### Table of band gaps for crystals that contain silicon

Below are calculated values of band gaps for 15 crystals that contain silicon. The calculations used HSE06 in VASP. The crystal structures had been relaxed with PBE+D3(BJ) before these calculations. The mean atomic mass is given for reference. It follows from the formula alone.

```
crystal,structure,band gap (eV),mean atomic mass (u)
SiTe2,CdI2 type,0.000,94
HfSiTe,P4/nmm,0.000,111
Ga2SiTe,P3m1,0.222,74
CrSiTe3,R-3,0.641,93
SiPbP2,R3m,0.688,74
SiSn3Se8,P-3m1,0.859,85
SiSn4Se10,P-3m1,0.869,86
SiSn3Se6S2,P-3m1,0.988,77
SiSe2,CdI2 type,1.007,62
SiSnSe2S2,P2/m,1.245,61
SiS2,CdI2 type,2.202,31
SiSe2,Ibam,2.439,62
Hg2SiO4,Fddd,2.928,70
SiSe2,P2_1/c,2.954,62
SiSe2,I-42d,3.111,62
```

In this table, the band gap tends to be smaller where the mean atomic mass is higher. SiSn4Se10 has a higher mean atomic mass than Ga2SiTe, at 86 u against 74 u. Yet its band gap is larger, at 0.869 eV against 0.222 eV. SiSnSe2S2 and SiSe2 (I-42d) match closely in mean atomic mass (61 u, 62 u). Their band gap values of 1.245 eV and 3.111 eV do not.